**Crystals that contain aluminium compared by density and volume per atom**

Below are the density and volume per atom of 8 crystals that contain aluminium. They come from r2SCAN calculations in VASP. The mean atomic mass comes from the chemical formula, not from the calculations.

| crystal | mean atomic mass (u) | density (g/cm³) | volume per atom (Å³) |
|---|---|---|---|
| ScAl2GaO6 (R3) | 26.46 | 4.65 | 9.5 |
| Sc2AlRuO6 (R-3) | 31.40 | 4.91 | 10.6 |
| Al2GaInN4 (P3m1) | 36.82 | 5.14 | 11.9 |
| Zn3Al2S6 (R3) | 40.22 | 3.23 | 20.7 |
| AlGaIn2N4 (P-4m2) | 47.80 | 6.06 | 13.1 |
| AlIn7Sb2N6 (Pm) | 72.39 | 6.18 | 19.4 |
| Al6CuPt3Rh2 (Cmmm) | 84.71 | 10.21 | 13.8 |
| AlGa2In5Te8 (C2) | 110.08 | 5.75 | 31.8 |

A trend links the two properties. When the mean atomic mass is higher, the density is usually higher as well. An exception is Zn3Al2S6. Its mean atomic mass of 40.22 u is higher than the 31.40 u of Sc2AlRuO6. Its density of 3.23 g/cm³ is lower than the 4.91 g/cm³ of Sc2AlRuO6.

Zn3Al2S6 has heavier atoms than Sc2AlRuO6, yet a lower density. Its volume per atom of 20.7 Å³, against 10.6 Å³ for Sc2AlRuO6, accounts for this. For density, Al6CuPt3Rh2 stands at the top with 10.21 g/cm³. Zn3Al2S6 stands at the bottom with 3.23 g/cm³.